Crystals of space group P31m: lattice parameter c and bulk modulus

The lattice parameter c and bulk modulus shown here for 7 crystals of space group P31m are calculated values. CP2K was used, with PBE as the method.

| crystal | c (Å) | bulk modulus (GPa) |
|---|---|---|
| Al3Ga2InP6 | 6.476 | 77 |
| Si6Ge5Sn | 6.618 | 70 |
| Al6SbAs3P2 | 6.657 | 68 |
| GaIn5P6 | 6.837 | 61 |
| AlGa2In3As3P3 | 6.856 | 58 |
| Al6Sb3As2P | 6.920 | 58 |
| Si6GeSn5 | 6.977 | 56 |

When the crystals are compared by bulk modulus, those with the higher values are mostly found to have a smaller lattice parameter c. Of all crystals in the table, Si6GeSn5 has the lowest bulk modulus (56 GPa) and Al3Ga2InP6 the highest (77 GPa).